The table lists the density and mean nearest-neighbour distance of 11 crystals of space group Amm2, calculated with PBEsol in the unnamed plane-wave code.

| crystal | density (g/cm³) | mean nearest-neighbour distance (Å) |
|---|---|---|
| Si5Ge3 | 3.55 | 2.3745 |
| Ca2NbBiO6 | 3.80 | 1.9989 |
| Cs3V2CrF12 | 4.19 | 2.0970 |
| Nb6BC3 | 8.42 | 2.2784 |
| Ni2CuAg3Sn2 | 9.90 | 2.7033 |
| RbZr2FeO6 | 4.94 | 2.0720 |
| Sr2ZrTiO6 | 5.18 | 2.0557 |
| Mg6PdSb | 3.76 | 2.8780 |
| Ta2WMoN4 | 14.06 | 2.1850 |
| GaAl3As4 | 4.10 | 2.4547 |
| SrCaSn2O6 | 5.75 | 2.1198 |

At 14.06 g/cm³, the density of Ta2WMoN4 is the highest in the table. At 3.55 g/cm³, that of Si5Ge3 is the lowest. Across these crystals, density and mean nearest-neighbour distance do not follow each other in any clear way. The density of Ca2NbBiO6 and of Mg6PdSb is almost equal, 3.80 g/cm³ and 3.76 g/cm³, yet the mean nearest-neighbour distance differs clearly, 1.9989 Å against 2.8780 Å.